Calculated density, mean nearest-neighbour distance and band gap across crystals of space group R3

Here we have 10 crystals of space group R3. Their density, mean nearest-neighbour distance and band gap were computed with LDA, using VASP 6.6.1. The mean atomic mass in the table is not a calculated result: it follows directly from the chemical formula.

```
crystal,density (g/cm³),mean nearest-neighbour distance (Å),mean atomic mass (u),band gap (eV)
GaIn6Sb7,5.8,2.736,115,0.000
Fe3RuSn4,9.9,2.579,93,0.000
Ni3RuSi3Ge,7.7,2.364,54,0.000
HfTiFe2O6,7.3,1.943,43,0.000
Mg2HfGeO6,6.4,1.941,40,4.199
Mg2ZrGeO6,5.0,1.941,31,4.189
YAl3O6,4.7,1.892,27,5.154
Mg2TiGeO6,4.5,1.889,27,3.281
Fe3RuC4,7.7,1.874,40,0.204
Mg2SiGeO6,4.5,1.840,25,4.937
```

In the series Mg2TiGeO6 3.281 eV, Mg2ZrGeO6 4.189 eV, Mg2HfGeO6 4.199 eV, only one element changes, moving down its group, and the band gap rises at every step. There is a clear tendency in the table for a larger band gap to come with a lower mean atomic mass.

Look at Mg2HfGeO6 and Mg2TiGeO6 to see that the rule is not strict: Mg2HfGeO6 has a larger band gap (4.199 eV against 3.281 eV), but a higher mean atomic mass (40 u against 27 u). Among the crystals that contain oxygen, 6 in number, the mean band gap is 3.627 eV. For the other crystals it is 0.051 eV.